**Calculated effective hole mass, effective electron mass and band gap of crystals of three elements**

Listed below are 6 crystals of three elements with their effective hole mass, effective electron mass and band gap, calculated in the unnamed code at the r2SCAN level. Before these calculations, all structures had been relaxed with PBE. The calculations do not determine the mean atomic mass, which the formula gives.

| crystal | structure | hole mass (mₑ) | electron mass (mₑ) | band gap (eV) | mean atomic mass (u) |
|---|---|---|---|---|---|
| Mg4Cd3O7 | R-3m | 1.2 | 0.3 | 1.22 | 39.03 |
| GaAlSb2 | Cm | 0.1 | 0.1 | 0.63 | 85.06 |
| Cd5Te4Se | R3m | 0.2 | 0.1 | 0.79 | 115.14 |
| MgZnO2 | Cm | 1.0 | 0.3 | 2.37 | 30.42 |
| GaIn5P6 | Cm | 0.2 | 0.1 | 0.97 | 69.14 |
| YGa5N6 | P3m1 | 0.6 | 0.2 | 1.89 | 43.46 |

- The band gap ranges from 0.63 eV for GaAlSb2 to 2.37 eV for MgZnO2.
- Across the table, the mean atomic mass mostly decreases as the band gap increases.
- Cd5Te4Se and GaAlSb2 depart from this tendency. The band gap of Cd5Te4Se is larger (0.79 eV against 0.63 eV), but its mean atomic mass is higher (115.14 u against 85.06 u).